## Results for crystals that contain oxygen: shear modulus, bulk modulus, effective electron mass and volume per atom

The table lists the shear modulus, bulk modulus, effective electron mass and volume per atom of 7 crystals that contain oxygen, which I calculated with PBEsol in Quantum ESPRESSO.

<table>
<tr><th>crystal</th><th>shear modulus (GPa)</th><th>bulk modulus (GPa)</th><th>electron mass (mₑ)</th><th>volume per atom (Å³)</th></tr>
<tr><td>HfSiO4 (Cmmm)</td><td>135.49</td><td>256.57</td><td>0.5</td><td>10.156</td></tr>
<tr><td>MgGa2O4 (spinel)</td><td>77.45</td><td>176.00</td><td>0.3</td><td>10.445</td></tr>
<tr><td>CaSb2O6 (P-31m)</td><td>52.79</td><td>103.34</td><td>0.4</td><td>13.454</td></tr>
<tr><td>Ba2NaBrO6 (Fm-3m)</td><td>52.53</td><td>89.66</td><td>0.5</td><td>13.715</td></tr>
<tr><td>MgIr2O4 (spinel)</td><td>39.24</td><td>176.17</td><td>0.5</td><td>11.554</td></tr>
<tr><td>Li2MoO4 (spinel)</td><td>38.05</td><td>71.38</td><td>2.3</td><td>10.547</td></tr>
<tr><td>Rb2MgC2O6 (R-3m)</td><td>24.39</td><td>51.73</td><td>1.2</td><td>13.014</td></tr>
</table>

Broadly, the shear modulus falls as the effective electron mass rises across the table, though not in every case. This does not hold for HfSiO4 and CaSb2O6. With 0.5 mₑ against 0.4 mₑ, HfSiO4 has the larger effective electron mass, yet its shear modulus is higher: 135.49 GPa against 52.79 GPa. The largest effective electron mass I found is that of Li2MoO4 (2.3 mₑ). The smallest effective electron mass is that of MgGa2O4 (0.3 mₑ).